Computed maximum atomic spin moments of crystals of three elements

For 6 crystals of three elements, the maximum atomic spin moments were obtained from BLYP calculations carried out in SIESTA 5.4.2, and the results are compiled below. The geometries used here were obtained from an earlier relaxation with LDA. The values of the mean atomic mass are derived from the composition alone and are not results of the calculations.

```
crystal    structure  mean atomic mass (u)  max. spin moment of an atom (μB)
VMnO4           Cmcm                    28                             1.992
Fe3Co3Si2        R3m                    50                             2.719
FeNiB2          Amm2                    34                             0.822
Co7W3Mo3         R3m                    96                             0.651
V3IrO8          P2/m                    39                             0.859
Fe2CoNi       P4/mmm                    57                             2.670
```

The maximum atomic spin moment and the mean atomic mass of the listed crystals do not appear to be correlated in any clear way. With 2.719 μB, the maximum atomic spin moment of Fe3Co3Si2 is the largest in the set. The smallest maximum atomic spin moment, 0.651 μB, is calculated for Co7W3Mo3.